For 10 films that contain nitrogen, the table gives the work function and density of states near the Fermi level as AM05 calculations in SIESTA 5.4.2 yield them. The structures we use had previously been relaxed with a different method, PBE.

\begin{tabular}{lrrrr}
\hline
crystal & crystal structure & film & work function (eV) & DOS within 0.2 eV of the Fermi level (states/eV per atom) \\
\hline
TaN(10-10) & P-62m & 16.6 Å & 3.901 & 0.25 \\
Ti2CN(10-10) & P-3m1 & 5.2 Å & 2.354 & 0.67 \\
TiN(001) & rock salt & 17.0 Å & 2.835 & 0.42 \\
NbVCN(11-20) & P3m1 & 8.7 Å & 3.396 & 0.69 \\
NbMoN2(11-20) & P-6m2 & 4.4 Å & 3.721 & 0.72 \\
Zr4CN3(11-20) & R-3m & 8.2 Å & 2.377 & 0.38 \\
Zr2CN(110) & P4/mmm & 4.7 Å & 2.472 & 0.30 \\
HfN(10-10) & NiAs type & 8.2 Å & 3.062 & 0.35 \\
MoN(11-20) & P6\_3/mmc & 7.2 Å & 3.934 & 0.60 \\
Nb4CS2N(11-20) & P-3m1 & 8.3 Å & 3.778 & 0.55 \\
\hline
\end{tabular}

Of all entries, MoN(11-20) shows the largest work function (3.934 eV), while Ti2CN(10-10) shows the smallest (2.354 eV). In this set, the density of states near the Fermi level does not follow the work function in any recognizable way.